### Distance to the site's neighbours and change in volume per atom of point defects in crystals that contain tin

For 8 point defects in crystals that contain tin, the table reports the distance to the site's neighbours and change in volume per atom, computed at the PET-OMat-S+D3(BJ) level in UPET.

```
crystal     crystal structure                                            defect  mean distance to neighbours (Å)  change in volume (%)
Sn2SeS3                    Cm                                          8.33% As                           2.7023                 -2.29
SnSeS                  P6_3mc  25% Sb, +1.6% biaxial strain in the (0001) plane                           2.7434                  0.11
PtSnS4                   P3m1                                             25% N                           2.1857                -14.99
SnO2                     Pa-3                        Mn-doped, cell of 48 atoms                           1.9846                 -1.34
Rb2CaSnCl6                 R3                        Tl-doped, cell of 30 atoms                           3.5551                  0.42
SiGeSn2O8                Cmm2                        Nb-doped, cell of 48 atoms                           2.0193                 -0.17
ZnCdSn2O6                  R3                        Si-doped, cell of 40 atoms                           1.8388                 -2.40
Sn4SeS7                   R3m                                          14.3% As                           2.7203                  0.90
```

Crystals with a larger distance to the site's neighbours tend to have a larger change in volume per atom as well, although the relation is not strict. The tendency does not hold for Sn2SeS3 with 8.33% As and Nb-doped SiGeSn2O8. Although the distance to the site's neighbours of Sn2SeS3 with 8.33% As is larger (2.7023 Å compared with 2.0193 Å), its change in volume per atom, -2.29 %, is smaller than that of Nb-doped SiGeSn2O8, -0.17 %.